Calculations with PBE in the unnamed code give the maximum zone-centre phonon frequency without LO shift, Poisson's ratio and minimum optical phonon frequency shown here. The set holds 9 crystals that contain aluminium.

| crystal | max. phonon at Γ, no LO shift (cm⁻¹) | Poisson's ratio | min. optical phonon at Γ (cm⁻¹) |
|---|---|---|---|
| AlGaO3 (cubic perovskite) | 799 | 0.332 | −295 |
| AlIn2N3 (P3m1) | 744 | 0.303 | 49 |
| AlN (wurtzite) | 705 | 0.242 | 237 |
| Al3InO6 (R3) | 685 | 0.271 | 169 |
| Sc2AlGaO6 (R3) | 645 | 0.296 | 181 |
| LuScAlBiO6 (R3) | 642 | 0.302 | 109 |
| LiAl2Co (Heusler) | 480 | 0.236 | 220 |
| Al3As2P (I-4m2) | 416 | 0.256 | 93 |
| TiAlCu2 (P4/mmm) | 321 | 0.325 | 120 |

Look at Poisson's ratio and minimum optical phonon frequency side by side. A higher Poisson's ratio usually comes with a lower minimum optical phonon frequency. Not every crystal fits. Sc2AlGaO6 has a higher Poisson's ratio than Al3As2P (0.296 against 0.256), but a higher minimum optical phonon frequency (181 cm⁻¹ against 93 cm⁻¹). Look at the signs in this table. A negative frequency here stands for an imaginary one. Imaginary frequencies mean the structure is not stable in this form.